The table below lists the calculated transverse speed of sound, elastic constant C33, basal-plane product of resistivity and mean free path and formation energy of 7 crystals that contain carbon. All values were obtained with PBEsol in VASP.

\begin{tabular}{lrrrr}
\hline
crystal & transverse speed of sound (km/s) & C33 (GPa) & basal-plane product of resistivity and mean free path (×10⁻¹⁶ Ω m²) & formation energy (eV/atom) \\
\hline
HfNb2CN2 (I4/mmm) & 4.1 & 712.20 & 6.016 & -1.20 \\
Ti2VCN2 (I4/mmm) & 6.0 & 578.76 & 6.239 & -1.46 \\
TaNbC2 (P-4m2) & 2.9 & 318.31 & 9.918 & -0.02 \\
Hf2TaC2N (P3m1) & 3.8 & 510.61 & 10.643 & -1.19 \\
Ti2VC3 (I4/mmm) & 6.2 & 609.55 & 11.902 & -0.78 \\
YAg2B2C (I4/mmm) & 2.8 & 267.76 & 13.657 & -0.11 \\
WMoSiC (P3m1) & 4.0 & 568.53 & 19.087 & -0.11 \\
\hline
\end{tabular}

The table points to an inverse tendency: the elastic constant C33 mostly declines as the formation energy grows. The tendency does not hold everywhere. For HfNb2CN2, the formation energy is -1.20 eV/atom, above the -1.46 eV/atom of Ti2VCN2, but the elastic constant C33 of HfNb2CN2, 712.20 GPa, is higher than that of Ti2VCN2, 578.76 GPa.

The highest formation energy in the table belongs to TaNbC2 (-0.02 eV/atom), the lowest to Ti2VCN2 (-1.46 eV/atom). A mean formation energy of -1.28 eV/atom is found for the 3 entries that contain nitrogen, compared with -0.26 eV/atom for the rest.